### Comparing volume per atom, density and shear modulus across crystals of space group P3m1

All of the numbers in the following table come from calculations with MACE-MPA-0+D3(BJ), run in MACE 0.3.16. They give the volume per atom, density and shear modulus of 11 crystals of space group P3m1. Keep in mind that this kind of calculation does not show whether all of these crystals can be made. Some of them are known only from theory.

| crystal | volume per atom (Å³) | density (g/cm³) | shear modulus (GPa) |
|---|---|---|---|
| Al5InP6 | 21.08 | 2.9 | 39.2 |
| MgGeN2 | 12.18 | 4.3 | 67.0 |
| In2SeS | 28.77 | 4.9 | 16.2 |
| Sn3Se2S4 | 23.52 | 5.0 | 21.1 |
| Sn4Se3S5 | 23.51 | 5.1 | 21.5 |
| AlGaIn2Te4 | 32.60 | 5.3 | 12.1 |
| ZrHfSeS3 | 22.41 | 5.5 | 24.1 |
| Ba2SrTi3O9 | 12.75 | 5.6 | 67.2 |
| LaInTe3 | 36.91 | 5.7 | 7.6 |
| WMo3TeS7 | 18.44 | 6.2 | 38.0 |
| WMoSe3S | 19.71 | 7.7 | 35.5 |

There is a clear inverse trend between the shear modulus and the volume per atom. On the whole, the crystals with a higher shear modulus show a smaller volume per atom. Not every pair follows the trend, however. Al5InP6 has a higher shear modulus than WMo3TeS7, with 39.2 GPa compared with 38.0 GPa, but its volume per atom of 21.08 Å³ is larger than the 18.44 Å³ of WMo3TeS7. Of all the crystals listed, Ba2SrTi3O9 has the highest shear modulus (67.2 GPa) and LaInTe3 the lowest (7.6 GPa).